Calculated defect formation energy, maximum shift of a host atom and outward shift of the neighbours of point defects in crystals that contain germanium

Using SevenNet at the SevenNet-l3i5 level, we calculated the defect formation energy, maximum shift of a host atom and outward shift of the neighbours of 8 point defects in crystals that contain germanium. The table summarizes the results.

```
crystal	crystal structure	defect	defect formation energy (eV)	max. shift of a host atom (Å)	mean outward shift of neighbours (Å)
HfGeO4	I4_1/a	Ge vacancy, cell of 23 atoms	11.076	0.15	0.15
Si3GeO8	Cmmm	Ge-on-Si antisite (site 1 of 2), cell of 24 atoms	3.262	0.08	0.07
ThGeSe	I4/mmm	Th vacancy, cell of 29 atoms	3.432	0.15	0.01
Si3GeSn2N8	Pm	N vacancy (site 1 of 8), cell of 27 atoms	2.884	0.49	-0.10
Si3Ge2Sn	Imm2	Si-on-Sn antisite, cell of 30 atoms	-0.110	0.20	-0.18
Si5Ge3C2	C2	Si vacancy (site 2 of 3), cell of 29 atoms	0.987	0.30	-0.23
Ge	P6_3/mmc	Ge vacancy (site 1 of 2), cell of 31 atoms	1.508	0.47	-0.38
Ge15Sn	P3m1	Ge vacancy (site 4 of 15), cell of 47 atoms	1.633	0.54	-0.40
```

Among these crystals, the defect formation energy of the Ge vacancy in HfGeO4 is highest, at 11.076 eV. That of the Si-on-Sn antisite in Si3Ge2Sn is lowest, at -0.110 eV. In most cases, the outward shift of the neighbours is larger where the defect formation energy is higher. Compared with the Si-on-Sn antisite in Si3Ge2Sn, the Ge vacancy in Ge15Sn has a higher defect formation energy, 1.633 eV against -0.110 eV, and nevertheless a smaller outward shift of the neighbours, -0.40 Å against -0.18 Å.